### Crystals that contain oxygen and their calculated minimum direct gaps

We calculated the minimum direct gaps of 6 crystals that contain oxygen using DD-RSH-CAM as implemented in the unnamed code, and the results are collected in the following table. The geometries were taken from earlier relaxations performed with r2SCAN. The mean atomic mass is not a calculated result but follows directly from the chemical formula.

```
crystal           mean atomic mass (u)  minimum direct gap (eV)
CaAlNO (Pmc2_1)                     24                     4.56
ZnAlNO (Pmc2_1)                     31                     5.00
SrCa2O3 (Immm)                      36                     5.56
AlCdNO (Pmc2_1)                     42                     3.44
AlIn3O6 (R3)                        47                     4.75
Ca2AuBrO2 (R-3m)                    65                     5.05
```

The minimum direct gap ranges from 3.44 eV for AlCdNO to 5.56 eV for SrCa2O3. Comparing the mean atomic mass with the minimum direct gap, we find no clear trend in this table. Averaged over the 3 crystals that contain nitrogen, the minimum direct gap is 4.33 eV, compared with 5.12 eV for the others.